Calculated gap between filled and empty levels and maximum atomic spin moment are given below for 9 point defects in crystals that contain chlorine. All values were obtained with r2SCAN using GPAW.

```
crystal    crystal structure                                      defect  gap between filled and empty levels (eV)  max. spin moment of an atom (μB)
Cs2BrCl               P4/mmm                Br vacancy, cell of 31 atoms                                     0.715                             0.007
YClO                  P4/nmm                  Ba-doped, cell of 24 atoms                                     0.000                             0.091
CaH2CClO3               C2/m                  Sc-doped, cell of 32 atoms                                     0.694                             0.101
Na4AgCl5                Immm                  Se-doped, cell of 30 atoms                                     0.406                             0.177
CsMgCl3             P6_3/mmc           Cu interstitial, cell of 31 atoms                                     0.495                             0.232
AlCl3                      –         Al vacancy, sheet, cell of 31 atoms                                     1.054                             0.243
KAuCl4                P2_1/c  Au vacancy (site 2 of 2), cell of 23 atoms                                     0.386                             0.395
LuYCl6                   P-6            Y interstitial, cell of 25 atoms                                     0.000                             0.437
InCl3                      –           Ti-doped, sheet, cell of 32 atoms                                     0.807                             0.785
```

In this table there is no clear relation between the gap between filled and empty levels and the maximum atomic spin moment. The maximum atomic spin moment ranges from 0.007 μB for the Br vacancy in Cs2BrCl to 0.785 μB for Ti-doped InCl3.